### Maximum atomic spin moment, density of states near the Fermi level and Fermi velocity of crystals that contain cobalt

For 16 crystals that contain cobalt, the maximum atomic spin moment, density of states near the Fermi level and Fermi velocity were computed at the optB88-vdW level with VASP 6.6.1. The table gives the results. The crystal structures had been relaxed with PBEsol before these calculations. Unlike the other columns, the mean atomic mass comes from the formula and not from the calculations.

```
crystal             max. spin moment of an atom (μB)  mean atomic mass (u)  DOS within 0.2 eV of the Fermi level (states/eV per atom)  mean Fermi velocity (×10⁵ m/s)
VCo2 (Immm)                                    0.661                  56.3                                                       1.45                             2.4
CoNi2Cu (P2/m)                                 1.585                  60.0                                                       1.30                             2.4
MnCoNi2 (P2/m)                                 2.386                  57.8                                                       1.36                             2.4
CoNi2Pd (P2/m)                                 1.740                  70.7                                                       1.38                             2.5
CoNi2Pt (P2/m)                                 1.664                  92.8                                                       1.34                             2.6
CoCuAg2 (P2/m)                                 1.488                  84.6                                                       0.90                             2.9
CoCu (WC type)                                 1.513                  61.2                                                       1.03                             3.0
TiCo (CsCl type)                               0.606                  53.4                                                       1.19                             3.2
CoAg (WC type)                                 1.713                  83.4                                                       1.05                             3.2
MnAl2Co (P4/mmm)                               1.514                  42.0                                                       0.65                             3.2
CoPd (WC type)                                 1.850                  82.7                                                       1.04                             3.3
Co3Au (Cu3Au type)                             1.628                  93.4                                                       1.04                             3.5
CoPt (WC type)                                 1.844                 127.0                                                       1.01                             3.7
CoCu3 (P-6m2)                                  1.463                  62.4                                                       0.61                             4.5
CoAg (P3m1)                                    1.661                  83.4                                                       0.62                             4.5
MnBe2Co (Heusler)                              2.547                  33.0                                                       0.40                             4.6
```

Across the table, the Fermi velocity and the maximum atomic spin moment vary without a clear connection. The mean maximum atomic spin moment is 2.149 μB for the 3 crystals that contain manganese and 1.494 μB for the remaining ones. At the top of the maximum atomic spin moment range stands MnBe2Co with 2.547 μB. At the bottom stands TiCo with 0.606 μB.